**Minimum direct gap, ionisation energy and electron affinity of sheets that contain sulfur**

Listed here are 10 sheets that contain sulfur with their minimum direct gap, ionisation energy and electron affinity, calculated at the HSE06@PBE level using GPAW. The crystal structures were relaxed beforehand with a different method, PBE+D3(BJ).

```
crystal	form	minimum direct gap (eV)	ionisation energy (eV)	electron affinity (eV)
NbSeSBr2	2 layers	2.20	5.471	3.346
WS2	turned 180°, S over W	2.42	5.477	3.592
ZrHf2Se3S3	2 layers	1.65	6.211	4.790
AsPS3	2 layers	3.06	6.275	3.560
Bi2S3	parallel, S over a deeper S	1.27	6.393	5.124
GaS	turned 180°, S over a hollow	2.99	6.455	3.631
ZrHfS4	2 layers	2.00	6.882	4.910
ZrS2	3 layers	2.78	6.908	4.944
ZrSn3S8	2 layers	2.11	7.221	5.475
SnS2	parallel, S over S	2.56	7.298	5.022
```

As a tendency, the electron affinity and the ionisation energy rise together: the crystals whose electron affinity is larger are mostly those whose ionisation energy is higher. Bi2S3 does not fit this tendency: its electron affinity is larger than that of ZrHfS4 (5.124 eV against 4.910 eV), yet its ionisation energy is lower (6.393 eV against 6.882 eV). Of the crystals in the table, ZrSn3S8 has the largest electron affinity (5.475 eV) and NbSeSBr2 the smallest (3.346 eV). Averaged over the 4 crystals that contain zirconium, the electron affinity is 5.030 eV. For the rest of the table, the mean is 4.046 eV.